Crystals of space group I4_1/amd that contain oxygen, minimum optical phonon frequency, elastic constant C12 and elastic constant C13

This table holds the calculated minimum optical phonon frequency, elastic constant C12 and elastic constant C13 of 9 crystals of space group I4_1/amd that contain oxygen. The calculations were done in VASP 6.6.1 at the PBE level.

```
crystal	min. optical phonon at Γ (cm⁻¹)	C12 (GPa)	C13 (GPa)
HfSiO4	144.55	64.02	144.9
SnO2	141.62	64.13	105.4
HfO2	114.01	100.85	138.8
LaNO4	94.19	22.48	83.4
NaLuO2	82.26	83.23	63.5
SiO2	333.67	107.92	138.0
YAsO4	97.24	37.37	86.2
SnSiO4	132.89	52.95	134.1
YBiO4	34.91	45.69	79.5
```

In most cases, the crystal with the higher minimum optical phonon frequency also has the higher elastic constant C13. An exception: SnO2 has a minimum optical phonon frequency of 141.62 cm⁻¹ and HfO2 one of 114.01 cm⁻¹, so the minimum optical phonon frequency of SnO2 is higher. Even so, the elastic constant C13 of SnO2 (105.4 GPa) is lower than that of HfO2 (138.8 GPa). The 3 crystals that contain silicon have a mean minimum optical phonon frequency of 203.70 cm⁻¹, while the others average 94.04 cm⁻¹. The highest minimum optical phonon frequency in the table belongs to SiO2, with 333.67 cm⁻¹, and the lowest to YBiO4, with 34.91 cm⁻¹.